### Crystals that contain palladium: densities of states near the Fermi level

Using rev-vdW-DF2 in CP2K, we calculated the densities of states near the Fermi level of 18 crystals that contain palladium, and the results are listed below. Before these calculations, the crystal structures were relaxed with r2SCAN. Mean atomic mass needs no calculation of the crystal. It is fixed by the formula.

```
crystal	structure	mean atomic mass (u)	DOS within 0.2 eV of the Fermi level (states/eV per atom)
LiAg3Pd2H4	Amm2	55	0.13
PdSn	Pnma	113	0.24
PdPt3Si2Ge2	Pm	112	0.25
ZrPdTe2S2	P2/m	86	0.31
NiPdGe2	Pmn2_1	78	0.32
AgAu3Pd	P3m1	161	0.33
CuAu3Pd	P3m1	152	0.34
LaPd2Sb2	P4/nmm	119	0.36
InAu3Pd	P3m1	162	0.36
Au3PdSn	P3m1	163	0.42
Ti2PdPtSi4	Pm	64	0.42
Sr2InPd2	C2/c	101	0.42
Sr2MgPd2	C2/c	82	0.43
Sr2ZnPd2	C2/c	91	0.43
TiPdTe2S2	P2/m	79	0.48
Pd4S	P-42_1c	92	0.54
InPd6Sn	Fm-3m	109	0.64
TiPd	Pmma	77	1.16
```

There is no obvious link between density of states near the Fermi level and mean atomic mass among these crystals. Splitting the table, the 3 entries that contain titanium come out at a mean density of states near the Fermi level of 0.69 states/eV per atom, compared with 0.37 states/eV per atom for the remainder.